Mean nearest-neighbour distance and degree of spin polarisation near the Fermi level for a set of crystals that contain cobalt

The table below lists the mean nearest-neighbour distance and degree of spin polarisation near the Fermi level of 8 crystals that contain cobalt, all calculated with SCAN in VASP.

```
crystal   structure  mean nearest-neighbour distance (Å)  degree of spin polarisation (%)
TiCo      CsCl type                               2.5821                               55
CoW         WC type                               2.6110                               17
CoAg        WC type                               2.6802                               46
CoGe      CsCl type                               2.5035                               27
FeCoB          Fmmm                               2.1221                               58
FeCo3    Cu3Au type                               2.4922                               57
Co3Rh         P-6m2                               2.4720                               58
Co3Ir         P-6m2                               2.4742                               34
```

Crystals with a higher degree of spin polarisation near the Fermi level tend to have a smaller mean nearest-neighbour distance. Among the departures from this tendency is TiCo. Its degree of spin polarisation near the Fermi level of 55 % exceeds the 34 % of Co3Ir, whereas its mean nearest-neighbour distance (2.5821 Å) is larger than the 2.4742 Å found for Co3Ir.